Here are change in volume per atom, substitution energy and distance to the site's neighbours for 8 magnesium-doped crystals that contain silver. The calculations used PET-OMAD-S and were carried out in UPET.

```
crystal,crystal structure,defect,change in volume (%),substitution energy (eV),mean distance to neighbours (Å)
Y2CoAgSb2,R3m,"Mg-doped, cell of 24 atoms",0.9,1.1,2.92
Ti2Ag,I4/mmm,"Mg-doped, cell of 27 atoms",0.6,0.3,2.91
Li5AlAgSn,R3m,"Mg-doped, cell of 32 atoms",1.8,0.2,3.03
Li3Ag,P6_3/mmc,"Mg-doped, cell of 24 atoms",0.8,-0.1,2.90
InAg3,Cu3Au type,"Mg-doped, cell of 32 atoms",0.5,-0.4,2.94
In2Ag9Sn,P2/m,"Mg-doped, cell of 24 atoms",0.5,-0.5,2.96
Ag,fcc,"Mg-doped, cell of 27 atoms",0.3,-0.6,2.86
Ag3Sb,Pmm2,"Mg-doped, cell of 32 atoms",0.6,-0.7,3.01
```

The change in volume per atom ranges from 0.3 % for Mg-doped Ag to 1.8 % for Mg-doped Li5AlAgSn. Crystals with a higher substitution energy mostly have a larger change in volume per atom as well. Mg-doped InAg3 and Mg-doped Ag3Sb run against this tendency. The substitution energy of Mg-doped InAg3 is higher, at −0.4 eV against −0.7 eV. Yet its change in volume per atom is smaller, at 0.5 % against 0.6 %. Defect energies use the pure elements as the reference for exchanged atoms. Every defect is neutral.